**Electron affinity, band gap and ionisation energy calculated for sheets that contain selenium**

Using GPAW 26.7.0 with WC, we computed the electron affinity, band gap and ionisation energy of 12 sheets that contain selenium. The results are listed in the table. For the geometry, structures that had previously been relaxed with r2SCAN were used.

```json
[
  {"crystal": "W2MoTe2Se2S2", "electron affinity (eV)": 3.8, "band gap (eV)": 1.38, "ionisation energy (eV)": 5.16},
  {"crystal": "Sb2Se3", "electron affinity (eV)": 4.4, "band gap (eV)": 0.74, "ionisation energy (eV)": 5.19},
  {"crystal": "Al6TeSe5", "electron affinity (eV)": 3.3, "band gap (eV)": 1.95, "ionisation energy (eV)": 5.27},
  {"crystal": "Al2TeSe", "electron affinity (eV)": 3.5, "band gap (eV)": 1.79, "ionisation energy (eV)": 5.27},
  {"crystal": "AlSe", "electron affinity (eV)": 3.3, "band gap (eV)": 1.99, "ionisation energy (eV)": 5.29},
  {"crystal": "ZrHfSe4", "electron affinity (eV)": 5.2, "band gap (eV)": 0.43, "ionisation energy (eV)": 5.60},
  {"crystal": "ZrSn2Se6", "electron affinity (eV)": 5.6, "band gap (eV)": 0.28, "ionisation energy (eV)": 5.92},
  {"crystal": "PtSnSe2S2", "electron affinity (eV)": 4.7, "band gap (eV)": 1.28, "ionisation energy (eV)": 5.99},
  {"crystal": "ZrSn2Se5S", "electron affinity (eV)": 5.6, "band gap (eV)": 0.38, "ionisation energy (eV)": 6.01},
  {"crystal": "Hf2SeS3", "electron affinity (eV)": 5.1, "band gap (eV)": 0.97, "ionisation energy (eV)": 6.06},
  {"crystal": "Sn2SeS3", "electron affinity (eV)": 5.3, "band gap (eV)": 1.04, "ionisation energy (eV)": 6.29},
  {"crystal": "HfSn3Se2S6", "electron affinity (eV)": 5.8, "band gap (eV)": 0.45, "ionisation energy (eV)": 6.30}
]
```

At the top end, the band gap of AlSe was 1.99 eV. At the bottom end was ZrSn2Se6, with a band gap of 0.28 eV. I found that a larger electron affinity usually went together with a smaller band gap. The trend was broken by Sn2SeS3 and Sb2Se3: although the electron affinity of Sn2SeS3 (5.3 eV) was larger than that of Sb2Se3 (4.4 eV), its band gap (1.04 eV) was larger than that of Sb2Se3 (0.74 eV). Averaged over the 3 crystals that contain aluminium, the band gap was 1.91 eV. For the other crystals it was 0.77 eV.